# Computed maximum shift of a host atom, outward shift of the neighbours and defect formation energy across point defects in crystals that contain aluminium

We report the maximum shift of a host atom, outward shift of the neighbours and defect formation energy of 12 point defects in crystals that contain aluminium, calculated at the PBEsol level with VASP.

```
crystal     crystal structure                                             defect  max. shift of a host atom (Å)  mean outward shift of neighbours (Å)  defect formation energy (eV)
AlGa2InO6                  R3                In-on-Al antisite, cell of 40 atoms                           0.23                                  0.17                          4.21
ZnAlInO4                 Imma                Zn-on-Al antisite, cell of 28 atoms                           0.13                                  0.12                          5.59
Al2GaInSb4               P3m1                In-on-Ga antisite, cell of 32 atoms                           0.16                                  0.11                          0.09
Al6Sb5As                   Pm  As-on-Al antisite (site 2 of 6), cell of 24 atoms                           0.14                                  0.10                          1.32
Y2Al3N5                  R-3m                        Y vacancy, cell of 39 atoms                           0.12                                  0.08                          7.23
Al5NiW2                P4/mmm        W vacancy (next to 12 Al), cell of 31 atoms                           0.47                                  0.05                          0.19
ZnAl6Pd                  Pmmm  Pd-on-Al antisite (site 3 of 3), cell of 32 atoms                           0.06                                 −0.03                         −1.17
Al3GaO6                    R3                Al-on-Ga antisite, cell of 40 atoms                           0.06                                 −0.05                         −2.95
Al2GaN3                    Cm          N vacancy (site 1 of 6), cell of 35 atoms                           0.10                                 −0.07                          4.42
Al2Ga4SbP5                 Cm         Ga vacancy (site 2 of 4), cell of 23 atoms                           0.19                                 −0.14                          3.64
Al6InP7                   R3m          P vacancy (site 5 of 7), cell of 41 atoms                           0.41                                 −0.22                          4.13
GaAlSb2                  P3m1         Sb vacancy (site 2 of 6), cell of 35 atoms                           0.96                                 −0.57                          2.59
```

The Y vacancy in Y2Al3N5 shows the highest defect formation energy in the table, at 7.23 eV, while the Al-on-Ga antisite in Al3GaO6 shows the lowest, at −2.95 eV. No clear trend links the defect formation energy to the outward shift of the neighbours within this table. The In-on-Al antisite in AlGa2InO6 and the P vacancy in Al6InP7 are close in defect formation energy (4.21 eV, 4.13 eV) yet far apart in outward shift of the neighbours (0.17 Å, −0.22 Å).